Below are surface energy and mean nearest-neighbour distance of 8 films with (010) faces, calculated with MACE-MPA-0 using MACE.

\begin{tabular}{lrrrr}
\hline
crystal & crystal structure & film & surface energy (J/m²) & mean nearest-neighbour distance (Å) \\
\hline
SnPb4S5(010) & Immm & 11.6 Å & 0.10 & 2.6901 \\
Cu2GeSe3(010) & Imm2 & 5.8 Å & 0.27 & 2.3726 \\
Mg3Zn2O5(010) & Immm & 4.3 Å & 0.71 & 2.1300 \\
SiGe2C3(010) & Cm & 8.0 Å & 0.92 & 1.7261 \\
NiPtGe2(010) & P2\_1/m & 7.2 Å & 1.11 & 2.3953 \\
Pd3Ir(010) & P2\_1/m & 5.8 Å & 1.86 & 2.6779 \\
TiSi2(010) & Fddd & 6.2 Å & 1.98 & 2.5369 \\
CoReP(010) & Pnma & 5.7 Å & 2.46 & 2.2193 \\
\hline
\end{tabular}

The highest surface energy in the table belongs to CoReP(010), at 2.46 J/m², and the lowest to SnPb4S5(010), at 0.10 J/m². The mean nearest-neighbour distance and the surface energy of these crystals vary independently, as far as the table shows.